This entry collects maximum gap near the Fermi level and maximum shift of a host atom of 6 point defects in crystals that contain aluminium, each obtained with PBEsol in CP2K 2026.2.

```
crystal,crystal structure,defect,max. gap near the Fermi level (eV),max. shift of a host atom (Å)
Al2SbAs,P3m1,"Sb vacancy, cell of 35 atoms",0.29,0.85
AlInP2,P-4m2,"P vacancy (next to 4 In), −1% biaxial strain in the (001) plane, cell of 31 atoms",0.56,0.25
AlInO3,P6_3/mmc,"Al-on-In antisite, cell of 40 atoms",2.02,0.18
Al3Ga2InAs6,Cm,"In-on-Al antisite (site 3 of 3), cell of 24 atoms",0.53,0.16
LiAlBr4,Cmmm,"Li vacancy, cell of 47 atoms",2.18,0.15
Al2GaAs3,I-4m2,"Ga interstitial, cell of 31 atoms",1.18,0.15
```

Crystals with a larger maximum shift of a host atom mostly have a smaller maximum gap near the Fermi level, though not without exception. The tendency does not hold for the P vacancy in AlInP2 and the In-on-Al antisite in Al3Ga2InAs6. With a larger maximum shift of a host atom (0.25 Å against 0.16 Å), the P vacancy in AlInP2 still has a larger maximum gap near the Fermi level (0.56 eV against 0.53 eV).

The maximum gap near the Fermi level of the Li vacancy in LiAlBr4, 2.18 eV, is the largest maximum gap near the Fermi level listed, while that of the Sb vacancy in Al2SbAs, 0.29 eV, is the smallest maximum gap near the Fermi level. For the 3 crystals that contain arsenic, the mean maximum gap near the Fermi level comes to 0.67 eV, while the other crystals give 1.59 eV.